Crystals of space group Pm-3 and their formation energy and mean nearest-neighbour distance

Calculations with PBE in VASP gave the formation energy and mean nearest-neighbour distance of 9 crystals of space group Pm-3. The table shows the results. The column for mean atomic mass does not come from the calculations. It is taken from the formula.

```
crystal	mean atomic mass (u)	formation energy (eV/atom)	mean nearest-neighbour distance (Å)
Lu6AuHg	180.92	-0.17	3.02
Nb6ZnSn	92.69	-0.05	2.67
AlInMo6	89.69	-0.02	2.55
InMo6As	95.68	0.08	2.55
V6AlIn	55.93	0.01	2.41
CaPt6PbO8	96.61	-0.79	2.15
BaMgPt6O8	91.26	-0.92	2.15
SrMgPt6O8	88.15	-0.96	2.13
CaMgPt6O8	85.18	-0.95	2.12
```

There is a trend between the mean nearest-neighbour distance and the formation energy. Crystals with a larger mean nearest-neighbour distance mostly show a higher formation energy. An exception is Lu6AuHg. Its mean nearest-neighbour distance of 3.02 Å is larger than the 2.41 Å of V6AlIn. Its formation energy of -0.17 eV/atom is lower than the 0.01 eV/atom of V6AlIn. Along CaMgPt6O8 2.12 Å, SrMgPt6O8 2.13 Å, BaMgPt6O8 2.15 Å, only one element is replaced, each time by the next one down its group. Each step raises the mean nearest-neighbour distance. The smallest mean nearest-neighbour distance belongs to CaMgPt6O8 (2.12 Å). The largest belongs to Lu6AuHg (3.02 Å).